### Calculated electron affinity, band gap and ionisation energy of sheets that contain tellurium

For 9 sheets that contain tellurium we ran HSEsol calculations in VASP. The table shows the resulting electron affinity, band gap and ionisation energy. The geometries come from an earlier relaxation with rev-vdW-DF2.

```
crystal,form,electron affinity (eV),band gap (eV),ionisation energy (eV)
CrGeTe3,2 layers,4.455,0.931,5.39
SnSb2Te4,2 layers,4.436,0.522,4.96
PbSb2Te4,"parallel, Te over Sb",4.397,0.738,5.14
GeBi2Te4,2 layers,4.296,0.983,5.28
GeSnSb4Te8,single layer,4.246,0.809,5.05
SnTe,single layer,3.895,0.819,4.71
MoTe2,"parallel, Te over Te",3.744,1.539,5.28
WTe2,3 layers,3.706,1.339,5.05
Mo2Te3Se,2 layers,3.674,1.331,5.01
```

On the whole, a larger band gap goes with a smaller electron affinity in this table. Expect some exceptions. An example that breaks the pattern: CrGeTe3 (band gap 0.931 eV, electron affinity 4.455 eV) and PbSb2Te4 (band gap 0.738 eV, electron affinity 4.397 eV). Although the band gap of CrGeTe3 is larger, its electron affinity is larger.

A further counterexample: GeBi2Te4 has a larger band gap than SnTe (0.983 eV and 0.819 eV), yet the electron affinity of GeBi2Te4 is larger, at 4.296 eV against 3.895 eV for SnTe. The largest band gap in the table belongs to MoTe2 (1.539 eV). The smallest band gap belongs to SnSb2Te4 (0.522 eV). The mean band gap is 0.690 eV for the 3 crystals that contain antimony and 1.157 eV for all others.